## Crystals of space group C2/m: calculated density, minimum optical phonon frequency and mean nearest-neighbour distance

In a series of SevenNet calculations with SevenNet-l3i5, the density, minimum optical phonon frequency and mean nearest-neighbour distance were determined for 12 crystals of space group C2/m, and the table summarizes the outcome. The mean atomic mass in the table is not a result of the calculations but follows directly from the chemical formula.

```
crystal    density (g/cm³)  mean atomic mass (u)  min. optical phonon at Γ (cm⁻¹)  mean nearest-neighbour distance (Å)
NaLiAl2O4             3.37                    18                              184                                 2.00
CrWSi4                7.41                    58                              170                                 2.53
HfTiNb2C4             8.36                    58                              117                                 2.22
NbAlO4                4.16                    31                              111                                 1.88
ZrTiMo2C4             7.15                    47                               97                                 2.16
CaCdF4                4.54                    38                               83                                 2.38
Ta2CrC3              11.89                    75                               68                                 2.14
CaAl2Ga2              3.69                    47                               46                                 2.71
Pb4SeS3               7.49                   125                               23                                 3.01
Tl6Br5Cl              7.01                   138                              −33                                 3.44
LiFeS2O8              2.89                    21                             −101                                 1.56
MgP2O6                2.80                    20                             −454                                 1.58
```

Of all the crystals listed, Ta2CrC3 shows the highest density (11.89 g/cm³) and MgP2O6 the lowest (2.80 g/cm³). The density and the mean atomic mass broadly rise together: crystals whose density is higher usually also have a higher mean atomic mass. Not all crystals follow the trend, as HfTiNb2C4 and Tl6Br5Cl show. The density is higher for HfTiNb2C4 (8.36 g/cm³ versus 7.01 g/cm³), but the mean atomic mass of HfTiNb2C4, 58 u, is lower than that of Tl6Br5Cl, 138 u. Although its atoms are heavier, Tl6Br5Cl is the less dense of the two, because they take up more room: the volume per atom is 32.775 Å³, against 11.425 Å³ for HfTiNb2C4. As density is the mean atomic mass divided by the volume per atom, the larger volume accounts for the result. A close match in density between CrWSi4 and Pb4SeS3, 7.41 g/cm³ compared with 7.49 g/cm³, does not carry over to the mean atomic mass, which is 58 u for the former and 125 u for the latter. The phonon frequencies are listed in the table below, and any negative value in it is to be read as an imaginary frequency. An imaginary frequency indicates that the structure, as computed, is not stable in this form.